Mean nearest-neighbour distance and maximum zone-centre phonon frequency without LO shift of selected crystals that contain aluminium

The mean nearest-neighbour distance and maximum zone-centre phonon frequency without LO shift of 9 crystals that contain aluminium were determined by MACE-MPA-0 calculations in MACE and are presented below.

```
crystal,mean nearest-neighbour distance (Å),"max. phonon at Γ, no LO shift (cm⁻¹)"
La2AlFeO6 (R-3),2.04,585.1
LaAlSnPbO6 (F-43m),2.10,750.6
Al3CuP2S2 (P-4m2),2.34,445.8
Al2CoNi (P3m1),2.45,350.9
Al4Ni3 (C2/m),2.46,397.1
Ti4Al6Co7 (Im-3m),2.48,375.5
Al4GaSb2As3 (I-4m2),2.54,333.7
TiAlRu2 (Heusler),2.65,317.6
ScZr3Al12 (P4mm),2.83,345.6
```

The data indicate an inverse tendency: where the maximum zone-centre phonon frequency without LO shift is higher, the mean nearest-neighbour distance is mostly smaller. A counterexample is given by LaAlSnPbO6 and La2AlFeO6. With a maximum zone-centre phonon frequency without LO shift of 750.6 cm⁻¹, LaAlSnPbO6 exceeds La2AlFeO6 (585.1 cm⁻¹) in this respect, but its mean nearest-neighbour distance, 2.10 Å, is larger than the 2.04 Å found for La2AlFeO6.